Computed values for crystals of space group F-43m that contain oxygen: transverse speed of sound and bulk modulus

The table below gives the transverse speed of sound and bulk modulus of 7 crystals of space group F-43m that contain oxygen, calculated with CHGNet 0.3.0 in the chgnet package.

| crystal | transverse speed of sound (km/s) | bulk modulus (GPa) |
|---|---|---|
| CdCo4HgO8 | 1.5 | 75.80 |
| CaCdCo4O8 | 2.0 | 87.05 |
| CoCuRh4O8 | 2.0 | 120.34 |
| NaLuCo4O8 | 2.1 | 123.10 |
| ZnCdCo4O8 | 2.1 | 120.73 |
| TiZn4SiO8 | 2.8 | 178.49 |
| NaLaTaAlO6 | 3.4 | 172.87 |

The transverse speeds of sound and bulk moduli broadly rise together: crystals with a higher transverse speed of sound mostly show a higher bulk modulus. NaLaTaAlO6 is an exception: its transverse speed of sound is higher than that of TiZn4SiO8 (3.4 km/s against 2.8 km/s), yet its bulk modulus is lower (172.87 GPa against 178.49 GPa). Taking the 3 crystals that contain cadmium separately gives a mean transverse speed of sound of 1.9 km/s, while the remaining crystals average 2.6 km/s.